Crystals of space group I4/mmm: elastic constant C44, Fermi velocity and elastic constant C12

This table collects calculated elastic constant C44, Fermi velocity and elastic constant C12 for 12 crystals of space group I4/mmm, obtained with PBEsol in VASP 6.6.1. The column for mean atomic mass follows from the formula of each crystal and does not depend on the calculations.

```
crystal	C44 (GPa)	mean atomic mass (u)	mean Fermi velocity (×10⁵ m/s)	C12 (GPa)
TaRe2	152.2	184	6.39	250.27
PtRhIr2	216.1	171	4.48	238.09
Ba2Hg	9.9	158	4.30	12.95
GaAu2	16.1	155	10.36	126.56
TlPd3	77.4	131	6.50	123.97
Cu2Ir	119.9	106	3.79	173.90
Nb2Ru	73.3	96	4.10	246.14
TiMo2	74.1	80	5.05	106.55
Cr2In	95.4	73	2.85	114.83
Cr2Ga	103.3	58	2.67	150.53
RbO2	0.9	39	1.08	28.64
Mg	31.4	24	10.43	41.33
```

As a tendency, the elastic constant C12 increases with the elastic constant C44, so crystals with a higher elastic constant C44 mostly show a higher elastic constant C12. Compared with GaAu2, TiMo2 has a higher elastic constant C44 (74.1 GPa against 16.1 GPa) but a lower elastic constant C12 (106.55 GPa against 126.56 GPa), which runs against the trend. Likewise, Cr2In has a higher elastic constant C44 than Nb2Ru (95.4 GPa and 73.3 GPa), while its elastic constant C12 is lower, with 114.83 GPa compared with 246.14 GPa.